Point defects in crystals that contain carbon and their calculated outward shift of the neighbours, maximum shift of a host atom and gap between filled and empty levels

The outward shift of the neighbours, maximum shift of a host atom and gap between filled and empty levels given here for 7 point defects in crystals that contain carbon were obtained by calculation, with PBEsol as the method and the unnamed code as the code.

| crystal | crystal structure | defect | mean outward shift of neighbours (Å) | max. shift of a host atom (Å) | gap between filled and empty levels (eV) |
|---|---|---|---|---|---|
| LiH3C3N3ClO3 | R3m | H vacancy, cell of 27 atoms | -0.367 | 0.375 | 0.69 |
| B4C | R-3m | B vacancy (next to 5 B and 1 C), cell of 59 atoms | 0.071 | 0.238 | 0.05 |
| Al2TeC | R3m | Al-on-Te antisite, cell of 64 atoms | -0.157 | 0.321 | 0.00 |
| ZnCO3 | R-3c | C vacancy, cell of 39 atoms | -0.014 | 0.072 | 0.00 |
| Ag2CO3 | P2_1/m | O vacancy (3-fold site), cell of 35 atoms | -0.302 | 0.418 | 0.87 |
| GeC | P3m1 | C vacancy (site 3 of 5), cell of 29 atoms | -0.073 | 0.079 | 0.00 |
| Si6GeSn3C2 | P3 | Si-on-C antisite (site 1 of 2), cell of 36 atoms | 0.337 | 0.345 | 0.31 |

For most pairs of crystals in the table, the one whose gap between filled and empty levels is larger also has the larger maximum shift of a host atom. Not every pair fits the tendency. The gap between filled and empty levels of the B vacancy in B4C (0.05 eV) is larger than that of the Al-on-Te antisite in Al2TeC (0.00 eV), but the maximum shift of a host atom of the B vacancy in B4C, 0.238 Å, is smaller than the 0.321 Å found for the Al-on-Te antisite in Al2TeC.